Calculated density and mean nearest-neighbour distance of crystals of two elements

The density and mean nearest-neighbour distance shown below were computed for 17 crystals of two elements using MACE-MPA-0 in MACE. Unlike the other columns, the mean atomic mass is fixed by the formula and needs no calculation.

<table>
<tr><th>crystal</th><th>structure</th><th>density (g/cm³)</th><th>mean atomic mass (u)</th><th>mean nearest-neighbour distance (Å)</th></tr>
<tr><td>Al3Cu</td><td>R-3m</td><td>3.98</td><td>36.12</td><td>2.654</td></tr>
<tr><td>Ta5Ag3</td><td>C2/m</td><td>14.37</td><td>153.55</td><td>2.734</td></tr>
<tr><td>Y2O3</td><td>C2/m</td><td>5.31</td><td>45.16</td><td>2.251</td></tr>
<tr><td>FeRu7</td><td>Fm-3m</td><td>11.53</td><td>95.42</td><td>2.689</td></tr>
<tr><td>GeS</td><td>rock salt</td><td>4.28</td><td>52.34</td><td>2.728</td></tr>
<tr><td>TaW</td><td>C2/m</td><td>17.74</td><td>182.39</td><td>2.783</td></tr>
<tr><td>AlNi3</td><td>Pmmn</td><td>7.42</td><td>50.77</td><td>2.498</td></tr>
<tr><td>SnC7</td><td>Pmm2</td><td>5.52</td><td>25.35</td><td>1.654</td></tr>
<tr><td>WMo3</td><td>C2/m</td><td>12.42</td><td>117.92</td><td>2.732</td></tr>
<tr><td>MgSn</td><td>Pmmn</td><td>4.84</td><td>71.51</td><td>3.039</td></tr>
<tr><td>Zn3Ga</td><td>Immm</td><td>6.76</td><td>66.47</td><td>2.626</td></tr>
<tr><td>BaAl4</td><td>I4/mmm</td><td>3.43</td><td>49.05</td><td>2.875</td></tr>
<tr><td>NiPt3</td><td>C2/c</td><td>18.20</td><td>160.98</td><td>2.695</td></tr>
<tr><td>Nb2Se5</td><td>Pbam</td><td>4.63</td><td>82.95</td><td>2.472</td></tr>
<tr><td>CoRu3</td><td>Pmm2</td><td>11.43</td><td>90.54</td><td>2.608</td></tr>
<tr><td>Fe2Ni3</td><td>I4/mmm</td><td>8.43</td><td>57.55</td><td>2.503</td></tr>
<tr><td>FeCo</td><td>R-3m</td><td>8.23</td><td>57.39</td><td>2.529</td></tr>
</table>

- In terms of density, the table spans from BaAl4, at 3.43 g/cm³, up to NiPt3, at 18.20 g/cm³.
- A higher density generally goes along with a higher mean atomic mass in this set.
- Among the departures from this tendency is AlNi3. Its density of 7.42 g/cm³ exceeds the 4.63 g/cm³ of Nb2Se5, whereas its mean atomic mass (50.77 u) is lower than the 82.95 u found for Nb2Se5.
- The atoms of Nb2Se5 take up more room than those of AlNi3, at 29.8 Å³ against 11.4 Å³ per atom. Because density is mean atomic mass over volume per atom, this is why Nb2Se5 is less dense even though its atoms are heavier.
- The 3 crystals that contain aluminium have a mean density of 4.94 g/cm³, compared with 9.55 g/cm³ for the rest.